Calculated formation energy, shear modulus and mean nearest-neighbour distance for crystals that contain silver

Here we look at 11 crystals that contain silver. The table shows their formation energy, shear modulus and mean nearest-neighbour distance. We calculated these values with PET-OMAD-S, using UPET 0.3.1.

| crystal | structure | formation energy (eV/atom) | shear modulus (GPa) | mean nearest-neighbour distance (Å) |
|---|---|---|---|---|
| ZnAgPt6 | P4/mmm | -0.1498 | 66.1 | 2.733 |
| Al2CdAg5 | Pmm2 | -0.0854 | 35.6 | 2.810 |
| MgSc2AlAg4 | P4/mmm | -0.3246 | 30.4 | 2.838 |
| Mg3Cu2Ag3 | C222 | -0.0952 | 29.3 | 2.743 |
| Al2AgPd | Heusler | -0.4561 | 28.0 | 2.684 |
| AgAu4 | C2/m | -0.0233 | 25.5 | 2.855 |
| BaHfAg2Sb4 | P4mm | -0.4066 | 24.8 | 2.967 |
| AgTe2Se | I4/mmm | -0.0338 | 21.5 | 2.877 |
| GaAgHg2S4 | Pmn2_1 | -0.3573 | 17.9 | 2.376 |
| Cd2AgAu | Heusler | -0.1444 | 17.8 | 2.867 |
| AgAuHg2Te2I2 | Pmc2_1 | -0.1714 | 8.5 | 2.715 |

The shear modulus does not rise or fall in any clear way with the formation energy. For these crystals, the two seem unrelated. Let us compare averages. The 3 crystals that contain gold have a mean shear modulus of 17.3 GPa. The rest have a mean shear modulus of 31.7 GPa.